Let's start with the table. It has 11 crystals that contain molybdenum, and the mean nearest-neighbour distance and density of states near the Fermi level for each come from calculations with PBE in SIESTA.

```
crystal    structure  mean nearest-neighbour distance (Å)  DOS within 0.2 eV of the Fermi level (states/eV per atom)
Ir3Mo7          P3m1                                 2.76                                                       0.95
ZnMo3N         Pm-3m                                 2.22                                                       0.69
VMoAs2          P3m1                                 2.54                                                       0.68
MoAs            Pnma                                 2.56                                                       0.64
VMoSi2Ge2       F222                                 2.55                                                       0.60
Ti2Mo2C3         R3m                                 2.13                                                       0.57
MoN          WC type                                 2.19                                                       0.56
MoB2          P6/mmm                                 1.97                                                       0.50
TaMo2C2N       P-3m1                                 2.18                                                       0.49
TiMoN           P3m1                                 2.09                                                       0.43
MoC           P6_3mc                                 2.06                                                       0.43
```

- The mean nearest-neighbour distance spans from 1.97 Å for MoB2 up to 2.76 Å for Ir3Mo7.
- There's a tendency here. Where the density of states near the Fermi level is higher, the mean nearest-neighbour distance is usually larger as well.
- Not every crystal fits, though. ZnMo3N has a density of states near the Fermi level of 0.69 states/eV per atom against 0.64 states/eV per atom for MoAs, but its mean nearest-neighbour distance, at 2.22 Å, is smaller than the 2.56 Å of MoAs.
- Going by the trend, MoB2 has the higher density of states near the Fermi level, 0.50 states/eV per atom against 0.43 states/eV per atom for TiMoN, so one would expect the usual ordering in mean nearest-neighbour distance. It does not hold here either, since 1.97 Å for MoB2 is smaller than 2.09 Å for TiMoN.